Calculated formation energy and band gap (method LDA, code unnamed) are tabulated for 12 crystals that contain oxygen. The column for mean atomic mass is derived from the formula alone.

```
crystal             formation energy (eV/atom)  band gap (eV)  mean atomic mass (u)
Na2MoO4 (spinel)                         -2.29           4.50                  29.4
HfO2 (cotunnite)                         -3.80           3.24                  70.2
SrO2 (Pnma)                              -2.20           2.78                  39.9
SrO (CsCl type)                          -2.73           2.65                  51.8
CaO (CsCl type)                          -2.90           2.58                  28.0
SbO2 (C2/c)                              -1.66           2.43                  51.3
PbZrO3 (Pm-3m)                           -2.71           2.36                  69.3
Li2O2 (P6_3/mmc)                         -1.69           2.32                  11.5
TiO2 (baddeleyite)                       -3.41           2.20                  26.6
BaO (zinc blende)                        -2.74           2.18                  76.7
BaO (CsCl type)                          -2.61           1.71                  76.7
V2O5 (C2/m)                              -2.42           1.41                  26.0
```

There is no clear relation between mean atomic mass and band gap in this table. Within one group, the band gap follows no monotonic course along the series CaO 2.58 eV, SrO 2.65 eV, BaO (CsCl type) 1.71 eV.